Results for films that contain cobalt: density of states near the Fermi level and net spin moment per atom

The table lists 9 films that contain cobalt with their density of states near the Fermi level and net spin moment per atom. All values were calculated with PBE in the unnamed code.

```
crystal	crystal structure	film	DOS within 0.2 eV of the Fermi level (states/eV per atom)	net moment per atom (μB)
Co2PdPt(110)	Pmmm	8.7 Å	1.258	1.16
Co3W(0001)	P6_3/mmc	4.1 Å	1.143	0.48
Co9Cu(010)	Amm2	6.3 Å	1.126	1.62
CoCu3(110)	Fm-3m	8.1 Å	1.119	0.40
MnFe3Co(0001)	–	8 Å, Mn at the surface	1.104	2.70
FeCo2Pt3(11-20)	–	8 Å, Fe at the surface	1.098	1.33
Fe7Co2C3(100)	–	8 Å, Co at the surface	0.896	1.40
CoCu2O3(100)	–	8 Å, Co at the surface	0.736	0.44
Na2CoRuO4(010)	C2/m	7.6 Å	0.440	0.56
```

Co2PdPt(110) has the highest density of states near the Fermi level in the table, 1.258 states/eV per atom. Na2CoRuO4(010) has the lowest, 0.440 states/eV per atom. Here the density of states near the Fermi level and the net spin moment per atom seem unrelated. Neither tracks the other in a clear way.